For 10 crystals of four elements, we calculated the effective hole mass and minimum direct gap with WC, using FLEUR MaX-R8.1. The results are collected in the table that follows. Before these calculations, each structure was relaxed with another method, PBEsol.

```
crystal              hole mass (mₑ)  minimum direct gap (eV)
Al2GaInO6 (P-3m1)               1.5                     2.75
SrZrAl2O6 (P4/mmm)              0.8                     2.33
Sc2AlInN4 (R-3m)                0.6                     2.05
AlGa2BN4 (P-42m)                0.6                     2.87
YSc4InN6 (Cm)                   0.5                     1.10
YSc2InN4 (R-3m)                 0.4                     1.52
BeCdSeS (R3m)                   0.4                     1.82
LuSc2InN4 (P2/m)                0.4                     0.63
CaPb3Se2S2 (R-3m)               0.2                     0.60
CsNaPb2Br6 (P4/mmm)             0.1                     1.47
```

Crystals with a larger minimum direct gap tend to have a larger effective hole mass as well. One exception is YSc2InN4. Its minimum direct gap of 1.52 eV is larger than the 1.10 eV of YSc4InN6, but its effective hole mass, at 0.4 mₑ, is smaller than that of YSc4InN6, at 0.5 mₑ. No crystal here exceeds Al2GaInO6 in effective hole mass, which reaches 1.5 mₑ, and none falls below CsNaPb2Br6, at 0.1 mₑ. If we separate the 4 crystals that contain aluminium from the rest, the mean effective hole mass comes to 0.9 mₑ for that group and 0.3 mₑ for the others.